Density of states near the Fermi level and lattice parameter a across crystals of space group P-3m1 that contain copper

For 7 crystals of space group P-3m1 that contain copper, we calculated the density of states near the Fermi level and lattice parameter a. The calculations used PBEsol and were carried out in CP2K.

| crystal | DOS within 0.2 eV of the Fermi level (states/eV per atom) | a (Å) |
|---|---|---|
| Cu2Pt3 | 1.48 | 4.1067 |
| Cu3Pt2 | 0.98 | 4.1408 |
| Ta3Cu2 | 0.69 | 4.2402 |
| Cu3Bi2 | 0.41 | 4.0351 |
| NiCuSb2 | 0.41 | 4.1054 |
| LiCuSn2 | 0.34 | 4.2150 |
| Al3Cu2 | 0.26 | 4.1145 |

For this set of crystals, the density of states near the Fermi level does not track the lattice parameter a. Ta3Cu2 has the largest lattice parameter a in the table. The smallest belongs to Cu3Bi2.